Densities of states near the Fermi level of crystals of space group Cmmm that contain oxygen

The values of densities of states near the Fermi level shown here for 9 crystals of space group Cmmm that contain oxygen were obtained from calculations with r2SCAN, run in the unnamed plane-wave code. All crystals were first relaxed with PBE, and the calculations were then performed on the relaxed structures. The mean atomic mass is not a result of the calculations, but follows directly from the chemical formula.

| crystal | DOS within 0.2 eV of the Fermi level (states/eV per atom) | mean atomic mass (u) |
|---|---|---|
| TiWO4 | 0.610 | 49.28 |
| TiNbO4 | 0.579 | 34.13 |
| TaTeO | 0.546 | 108.18 |
| TaWO4 | 0.474 | 71.46 |
| TiTaO4 | 0.458 | 48.80 |
| TaNbO4 | 0.456 | 56.31 |
| TiVO4 | 0.440 | 27.13 |
| TaVO4 | 0.328 | 49.31 |
| TaMoO4 | 0.190 | 56.82 |

The highest density of states near the Fermi level in the table belongs to TiWO4 (0.610 states/eV per atom), the lowest to TaMoO4 (0.190 states/eV per atom). No clear connection between density of states near the Fermi level and mean atomic mass can be seen among these crystals. Among the 6 crystals that contain tantalum, the density of states near the Fermi level averages 0.409 states/eV per atom. For the remaining crystals, the average is 0.543 states/eV per atom.